### Table of density, mean nearest-neighbour distance, formation energy and minimum direct gap for crystals that contain nitrogen

The values in the following table are density, mean nearest-neighbour distance, formation energy and minimum direct gap for 6 crystals that contain nitrogen, all computed with PBE in CP2K.

```
crystal   structure  density (g/cm³)  mean nearest-neighbour distance (Å)  formation energy (eV/atom)  minimum direct gap (eV)
YGa3InN5       Imm2             6.91                                 2.17                     -0.2240                    0.544
Y3AlN4         R-3m             5.48                                 2.35                     -1.4648                    1.198
Sc3AlN4        C2/m             4.19                                 2.18                     -1.7412                    1.351
AlGa4N5       I-4m2             5.36                                 1.96                     -0.6732                    1.869
Ti3Si3N8         Pm             3.27                                 1.79                     -1.1627                    1.919
ScGaBN3        P3m1             4.28                                 1.80                     -0.6419                    2.389
```

Crystals with a larger minimum direct gap tend to have a lower density, though not in every case. Compare AlGa4N5 and Sc3AlN4: minimum direct gap 1.869 eV and 1.351 eV, density 5.36 g/cm³ and 4.19 g/cm³. Here the crystal with the larger minimum direct gap has the higher density, against the trend. The highest density in the table belongs to YGa3InN5 (6.91 g/cm³), the lowest to Ti3Si3N8 (3.27 g/cm³).